### Crystals of three elements: density of states near the Fermi level, density, mean nearest-neighbour distance and formation energy

The table below lists the density of states near the Fermi level, density, mean nearest-neighbour distance and formation energy of 9 crystals of three elements, all calculated with PBEsol in VASP.

\begin{tabular}{lrrrrr}
\hline
crystal & structure & DOS within 0.2 eV of the Fermi level (states/eV per atom) & density (g/cm³) & mean nearest-neighbour distance (Å) & formation energy (eV/atom) \\
\hline
MgCu3O4 & Amm2 & 0.92 & 4.882 & 1.9163 & -0.967 \\
VWN2 & Pmm2 & 0.47 & 11.763 & 2.1063 & -0.914 \\
Hf2CN & R-3m & 0.22 & 13.488 & 2.2712 & -1.566 \\
Mn3Fe2Co3 & R-3m & 1.43 & 8.687 & 2.4080 & 0.107 \\
Fe2NiCu & R-3m & 0.85 & 8.813 & 2.4783 & 0.086 \\
Fe3CoPd3 & I4mm & 0.79 & 10.127 & 2.5254 & 0.012 \\
FeNi5Pt2 & P4/mmm & 1.27 & 13.037 & 2.5483 & -0.111 \\
CaHgP & P-62m & 0.38 & 6.867 & 2.8643 & -0.613 \\
Sr5Zn4Al & P4/mmm & 0.65 & 4.268 & 3.3119 & -0.132 \\
\hline
\end{tabular}

Of all entries, Mn3Fe2Co3 shows the highest density of states near the Fermi level (1.43 states/eV per atom). At the other end stands Hf2CN, with 0.22 states/eV per atom. The densities of states near the Fermi level and formation energies broadly follow each other: where the density of states near the Fermi level is higher, the formation energy is mostly higher too.

MgCu3O4 and Sr5Zn4Al run counter to this tendency. MgCu3O4 has the higher density of states near the Fermi level of the two, 0.92 states/eV per atom against 0.65 states/eV per atom, but a lower formation energy, -0.967 eV/atom against -0.132 eV/atom. A further exception is FeNi5Pt2 compared with Fe2NiCu: the density of states near the Fermi level of FeNi5Pt2 is higher (1.27 states/eV per atom against 0.85 states/eV per atom), yet its formation energy is lower (-0.111 eV/atom against 0.086 eV/atom). Splitting the table by whether the crystals contain iron gives mean densities of states near the Fermi level of 1.08 states/eV per atom for those 4 and 0.53 states/eV per atom for the rest.